Below you'll find formation energy, volume per atom and density for 9 crystals of two elements. These are calculated values. I used CP2K 2026.2 with PBE+D3(BJ).

| crystal | structure | formation energy (eV/atom) | volume per atom (Å³) | density (g/cm³) |
|---|---|---|---|---|
| InBi | P4/nmm | -0.012 | 29.9 | 9.0 |
| Ag2Bi | P6/mmm | 0.159 | 21.9 | 10.7 |
| Ga13C2 | R-3m | 0.225 | 19.8 | 5.2 |
| Rb2Se | antifluorite | -1.087 | 42.9 | 3.2 |
| SnP | P-3m1 | -0.018 | 25.4 | 4.9 |
| BaCl2 | CdI2 type | -2.636 | 35.2 | 3.3 |
| BiBr3 | C2/m | -0.982 | 35.8 | 5.2 |
| SnP | WC type | 0.120 | 21.8 | 5.7 |
| Bi2Se3 | R-3m | -0.406 | 28.2 | 7.7 |

If you sort by volume per atom, the formation energy mostly drops as you go. A larger volume per atom tends to mean a lower formation energy. The trend breaks for InBi and SnP (P-3m1). Their volumes per atom are 29.9 Å³ and 25.4 Å³, their formation energies -0.012 eV/atom and -0.018 eV/atom. So InBi has the larger volume per atom but a higher formation energy. Compare BaCl2 and BiBr3. Their volumes per atom are close, 35.2 Å³ and 35.8 Å³. Their formation energies, -2.636 eV/atom and -0.982 eV/atom, are clearly apart.